Calculated density, volume per atom and effective hole mass for crystals that contain arsenic

For 12 crystals that contain arsenic, the density, volume per atom and effective hole mass were calculated with r2SCAN, using VASP 6.6.1, and are listed in the table.

```json
[
  {"crystal": "Y2AsPO8", "structure": "I-4m2", "density (g/cm³)": 4.53, "volume per atom (Å³)": 12.57, "hole mass (mₑ)": 3.491},
  {"crystal": "KGeAsO", "structure": "R3m", "density (g/cm³)": 2.58, "volume per atom (Å³)": 32.59, "hole mass (mₑ)": 1.014},
  {"crystal": "Na4ZnAsP", "structure": "R3m", "density (g/cm³)": 2.44, "volume per atom (Å³)": 25.57, "hole mass (mₑ)": 0.810},
  {"crystal": "Ga6AsP5", "structure": "C222", "density (g/cm³)": 4.35, "volume per atom (Å³)": 20.61, "hole mass (mₑ)": 0.211},
  {"crystal": "Al5Ga3Sb3As5", "structure": "Cm", "density (g/cm³)": 4.47, "volume per atom (Å³)": 25.18, "hole mass (mₑ)": 0.178},
  {"crystal": "AlIn2As2P", "structure": "I-4m2", "density (g/cm³)": 4.74, "volume per atom (Å³)": 25.56, "hole mass (mₑ)": 0.167},
  {"crystal": "NaAs3", "structure": "R-3m", "density (g/cm³)": 2.94, "volume per atom (Å³)": 34.96, "hole mass (mₑ)": 0.126},
  {"crystal": "AlGa5In2As8", "structure": "Cm", "density (g/cm³)": 5.18, "volume per atom (Å³)": 24.12, "hole mass (mₑ)": 0.121},
  {"crystal": "Ga2In4As3P3", "structure": "Cm", "density (g/cm³)": 5.05, "volume per atom (Å³)": 25.09, "hole mass (mₑ)": 0.119},
  {"crystal": "AlGaIn2As4", "structure": "Cm", "density (g/cm³)": 5.10, "volume per atom (Å³)": 25.48, "hole mass (mₑ)": 0.115},
  {"crystal": "Ga4InAs5", "structure": "I-4", "density (g/cm³)": 5.36, "volume per atom (Å³)": 23.80, "hole mass (mₑ)": 0.099},
  {"crystal": "Ga4Sb2AsP", "structure": "P-42m", "density (g/cm³)": 5.22, "volume per atom (Å³)": 25.00, "hole mass (mₑ)": 0.083}
]
```

The density is highest for Ga4InAs5 and lowest for Na4ZnAsP, with values of 5.36 g/cm³ and 2.44 g/cm³. On the whole, the density and the effective hole mass move in opposite directions: a higher density mostly goes with a smaller effective hole mass. One exception is Y2AsPO8. Its density of 4.53 g/cm³ is higher than the 2.94 g/cm³ of NaAs3, but its effective hole mass, 3.491 mₑ, is larger than that of NaAs3, 0.126 mₑ. Compare Y2AsPO8 (density 4.53 g/cm³, effective hole mass 3.491 mₑ) with Al5Ga3Sb3As5 (density 4.47 g/cm³, effective hole mass 0.178 mₑ): the first property is nearly equal, the second is not.

Whether every crystal here can be made is beyond what these calculations show. Some of them exist only on paper.